# Computed mean nearest-neighbour distance, elastic constant C13 and bulk modulus of selected crystals of space group R3m that contain nitrogen

This table contains calculated values of mean nearest-neighbour distance, elastic constant C13 and bulk modulus for 9 crystals of space group R3m that contain nitrogen. All calculations were done in VASP using PBE+D3(BJ).

```
crystal	mean nearest-neighbour distance (Å)	C13 (GPa)	bulk modulus (GPa)
ZnSiN2	1.7795	92	180.24
MgSiN2	1.7824	62	161.28
InBPN	1.8120	61	133.02
CdSiN2	1.8342	90	146.32
ZnGeN2	1.8802	78	154.83
Zn2NCl	2.0525	14	48.80
NbSbN2Cl2	2.3163	29	44.73
Hf2BrN2Cl	2.3427	16	55.89
Zr2BrN2Cl	2.3625	16	52.92
```

There is a tendency for the elastic constant C13 to be higher in crystals whose bulk modulus is higher. The trend is broken by MgSiN2 and CdSiN2. With 161.28 GPa, MgSiN2 has a higher bulk modulus than CdSiN2 with 146.32 GPa, but the elastic constant C13 of MgSiN2 (62 GPa) is lower than that of CdSiN2 (90 GPa).